The table lists the density and volume per atom of 11 crystals of two elements, calculated with LDA in ABINIT. The mean atomic mass is not a result of the calculations. It follows directly from the chemical formula.

```
crystal  structure  density (g/cm³)  volume per atom (Å³)  mean atomic mass (u)
HgTe        P3_121             9.50                  28.7                 164.1
EuZn     CsCl type             7.47                  24.2                 108.7
TbSe     rock salt             8.67                  22.8                 119.0
NbRh          Pmma            10.78                  15.1                  97.9
NbRh        P4/mmm            10.85                  15.0                  97.9
TaSi2       P6_222             9.35                  14.0                  79.0
YC2         I4/mmm             4.76                  13.1                  37.6
Cu3N     ReO3 type             6.58                  12.9                  51.2
MnO       wurtzite             4.66                  12.6                  35.5
HfO2        rutile             9.67                  12.1                  70.2
TiO2        P2_1/c             4.76                   9.3                  26.6
```

Crystals with a larger volume per atom mostly also have a higher mean atomic mass. YC2 has a larger volume per atom than HfO2 (13.1 Å³ against 12.1 Å³), but its mean atomic mass is lower (37.6 u against 70.2 u). The mean volume per atom is 11.3 Å³ for the 3 crystals that contain oxygen and 18.2 Å³ for all other crystals in the table.